Crystals that contain magnesium: mean nearest-neighbour distance, isotopically pure lattice thermal conductivity at 300 K and formation energy

The mean nearest-neighbour distance, isotopically pure lattice thermal conductivity at 300 K and formation energy of 10 crystals that contain magnesium were obtained from PET-OMAD-S calculations run in UPET 0.3.1, and the results are tabulated here. Unlike the other columns, the mean atomic mass followed directly from the chemical formula.

| crystal | structure | mean nearest-neighbour distance (Å) | lattice thermal conductivity at 300 K, single isotopes (W/(m K)) | mean atomic mass (u) | formation energy (eV/atom) |
|---|---|---|---|---|---|
| Ca2MgS3 | P-3m1 | 2.72 | 11 | 33.44 | -1.9634 |
| MgCdS2 | I-42d | 2.46 | 8 | 50.21 | -1.0274 |
| Mg2CdSeS2 | Cmc2_1 | 2.48 | 5 | 50.69 | -1.1130 |
| MgCdSeS | P3m1 | 2.52 | 8 | 61.94 | -0.9507 |
| MgCdSe2 | I-42d | 2.59 | 4 | 73.66 | -0.8869 |
| MgTe | wurtzite | 2.79 | 9 | 75.95 | -0.8285 |
| Ca2MgTe3 | P-3m1 | 3.05 | 4 | 81.21 | -1.3751 |
| MgHg2S3 | I-4m2 | 2.49 | 1 | 86.94 | -0.5959 |
| Mg2BeCd2Te5 | R3m | 2.68 | 4 | 92.04 | -0.4985 |
| Mg2Cd2HgTe5 | R3m | 2.80 | 2 | 111.20 | -0.5050 |

The highest isotopically pure lattice thermal conductivity at 300 K in the table, 11 W/(m K), was found for Ca2MgS3. The lowest, 1 W/(m K), was found for MgHg2S3. Where the isotopically pure lattice thermal conductivity at 300 K was higher, the mean atomic mass was usually lower. One counterexample was MgTe, whose isotopically pure lattice thermal conductivity at 300 K of 9 W/(m K) was higher than that of Mg2CdSeS2, at 5 W/(m K). Its mean atomic mass, 75.95 u, was nevertheless higher than the 50.69 u found for Mg2CdSeS2.

Calculations of this kind did not show whether all of these crystals can be made, and some of them exist only on paper.